Here are 11 crystals of two elements. The density, mean nearest-neighbour distance and density of states near the Fermi level in each row come from PBEsol calculations run in CP2K 2026.2.

| crystal | structure | density (g/cm³) | mean nearest-neighbour distance (Å) | DOS within 0.2 eV of the Fermi level (states/eV per atom) |
|---|---|---|---|---|
| TiAl | P4/mmm | 3.90 | 2.80 | 0.900 |
| BaSi | Cmcm | 4.51 | 2.92 | 0.353 |
| SiGe | P2/c | 4.86 | 2.54 | 0.378 |
| NiSi2 | I4/mmm | 5.05 | 2.32 | 0.547 |
| SnSe | P4_2/mmc | 5.24 | 2.84 | 0.610 |
| Ti2Zn | I4/mmm | 5.71 | 2.78 | 1.076 |
| TiGa | P4/mmm | 6.43 | 2.78 | 0.667 |
| Mn3Al | I4/mmm | 6.59 | 2.54 | 0.874 |
| YGa3 | Cu3Au type | 6.59 | 2.98 | 0.400 |
| V3Sb2 | R-3m | 7.42 | 2.64 | 0.867 |
| NaAu2 | cubic Laves | 11.67 | 2.92 | 0.223 |

In this table the mean nearest-neighbour distance and the density show no clear relation. The density ranges from 3.90 g/cm³ for TiAl up to 11.67 g/cm³ for NaAu2.